## Formation energy and volume per atom of crystals that contain oxygen

Take 9 crystals that contain oxygen. Their formation energy and volume per atom were worked out with r2SCAN+D3(BJ) in the unnamed code, and that is what the table shows. The mean atomic mass isn't a result of the calculations. It follows directly from the formula.

```
crystal      structure  formation energy (eV/atom)  volume per atom (Å³)  mean atomic mass (u)
LaGaO3            Imma                      -3.022                11.681                    51
Mg2Bi3SbO12       Cmm2                      -1.572                12.211                    55
HfTi3O8           Immm                      -3.437                10.855                    38
Al2In2S5O           C2                      -1.206                17.702                    46
Sc2ReO5           P4/n                      -2.925                10.913                    45
Sr3ZrRuO7         I4mm                      -2.867                13.938                    47
ScGa3O6            R-3                      -2.526                10.070                    35
TaAlO4           P-4m2                      -3.009                 9.725                    45
SiGeSn2O8          P-1                      -2.095                10.113                    39
```

Of all the crystals here, the volume per atom is largest for Al2In2S5O (17.702 Å³) and smallest for TaAlO4 (9.725 Å³). Looking across the table, a larger volume per atom tends to come with a higher mean atomic mass. The tendency does not hold for every pair. HfTi3O8 has the larger volume per atom (10.855 Å³ against 9.725 Å³ for TaAlO4), yet its mean atomic mass of 38 u is lower than that of TaAlO4, at 45 u. Calculations like these can't show whether every one of these crystals can be made, and some are known only on paper.